Volume per atom and transverse speed of sound of crystals of space group C2/m that contain selenium

This entry gives volume per atom and transverse speed of sound for 14 crystals of space group C2/m that contain selenium. The values come from PET-MAD-S 1.6 calculations in UPET 0.3.1.

| crystal | volume per atom (Å³) | transverse speed of sound (km/s) |
|---|---|---|
| Sc8TeSe7 | 21.005 | 3.06 |
| Mg6Te4SeS | 23.866 | 2.82 |
| Mg3Te2Se | 24.322 | 2.70 |
| Ge3SnSe4 | 23.791 | 2.39 |
| Cd8Se5S3 | 21.874 | 2.21 |
| La2SeNF | 22.183 | 2.21 |
| W5Se8 | 19.762 | 2.09 |
| Cd6Te2Se3S | 24.369 | 1.96 |
| MgPtSe2 | 21.036 | 1.90 |
| BaW2Se6 | 28.833 | 1.85 |
| Pb3SeS2 | 27.673 | 1.83 |
| Pb4Te2SeS | 31.548 | 1.68 |
| Zn2Pb3Te4Se | 32.387 | 1.48 |
| Hg2Sn2Te3Se | 29.219 | 1.43 |

Transverse speed of sound and volume per atom tend to move in opposite directions. Where the transverse speed of sound is higher, the volume per atom is mostly smaller. Compare Mg6Te4SeS with W5Se8. Mg6Te4SeS has the higher transverse speed of sound (2.82 km/s against 2.09 km/s), but its volume per atom is larger (23.866 Å³ against 19.762 Å³).

The 3 crystals that contain lead have a mean volume per atom of 30.536 Å³. The others have a mean volume per atom of 23.660 Å³. For volume per atom, the top value is 32.387 Å³, for Zn2Pb3Te4Se. The bottom value is 19.762 Å³, for W5Se8.

Not every crystal here is known to be makeable. Some are only hypothetical.